Crystals that contain tin: calculated formation energy, mean nearest-neighbour distance, density and minimum direct gap

For 11 crystals that contain tin, the formation energy, mean nearest-neighbour distance, density and minimum direct gap given below were obtained from PBE calculations performed in VASP.

```
crystal,formation energy (eV/atom),mean nearest-neighbour distance (Å),density (g/cm³),minimum direct gap (eV)
K2SnCl6 (P4/mnc),-1.4874,2.662,2.506,2.701
Mg4ZrSi2SnN8 (P1),-0.9648,1.919,3.974,2.660
Ca3Ti2SnO9 (Cm),-2.7893,1.990,3.989,2.955
Mg2SiSnO6 (Cm),-2.2401,1.884,4.339,2.407
Mg2SnO4 (spinel),-2.2618,2.025,4.721,1.905
Tl2SnAs2S6 (P-3),-0.3068,2.480,4.859,1.136
MgSn4O5 (R3m),-1.2562,2.162,4.963,0.445
Sr2TiSnO6 (C2/m),-2.6829,2.103,5.598,2.777
CdSnO2 (I4mm),-1.1869,2.197,5.794,0.907
GeSnTe2 (Cm),-0.1811,2.934,6.028,0.471
Ge3SnO8 (Immm),-1.5834,1.923,6.132,0.870
```

The density of Ge3SnO8, 6.132 g/cm³, is the highest density in the set. At the other end lies K2SnCl6, with 2.506 g/cm³. For the majority of entries, a higher density is accompanied by a smaller minimum direct gap. Sr2TiSnO6 and Mg2SiSnO6 depart from this tendency. Sr2TiSnO6 has the higher density (5.598 g/cm³ against 4.339 g/cm³), yet its minimum direct gap (2.777 eV) is larger than that of Mg2SiSnO6 (2.407 eV).